Effective hole mass, effective electron mass, band gap and mean nearest-neighbour distance computed for crystals that contain magnesium

This entry recorded the effective hole mass, effective electron mass, band gap and mean nearest-neighbour distance of 10 crystals that contain magnesium. All values were calculated at the PBEsol+D3(BJ) level with GPAW.

| crystal | hole mass (mₑ) | electron mass (mₑ) | band gap (eV) | mean nearest-neighbour distance (Å) |
|---|---|---|---|---|
| CaMg2Bi2 (P-3m1) | 0.1 | 0.3 | 0.6 | 2.9423 |
| CaMg2Sb2 (P-3m1) | 0.2 | 0.3 | 0.6 | 2.8756 |
| CaMg2As2 (P-3m1) | 0.2 | 0.4 | 1.1 | 2.6870 |
| MgHgS2 (R3m) | 0.3 | 0.1 | 0.8 | 2.4510 |
| Mg3P2 (P-3m1) | 0.3 | 0.3 | 1.0 | 2.5504 |
| MgSiP2 (I-42d) | 0.3 | 0.3 | 1.0 | 2.3050 |
| MgZn2SeS2 (P3m1) | 0.3 | 0.2 | 1.8 | 2.3339 |
| MgHgS2 (P-4m2) | 0.4 | 0.2 | 1.2 | 2.4486 |
| MgSe (zinc blende) | 0.5 | 0.2 | 2.7 | 2.5441 |
| MgO (rock salt) | 0.8 | 0.4 | 4.9 | 2.0900 |

Taken separately, the 3 crystals that contain calcium averaged 0.8 eV in band gap, while the others averaged 1.9 eV. The table showed a tendency for crystals of larger effective hole mass to have a larger band gap. Not every crystal followed this tendency. MgHgS2 (R3m), with an effective hole mass of 0.3 mₑ, had a larger effective hole mass than CaMg2As2 (0.2 mₑ), yet its band gap of 0.8 eV was smaller than the 1.1 eV of CaMg2As2.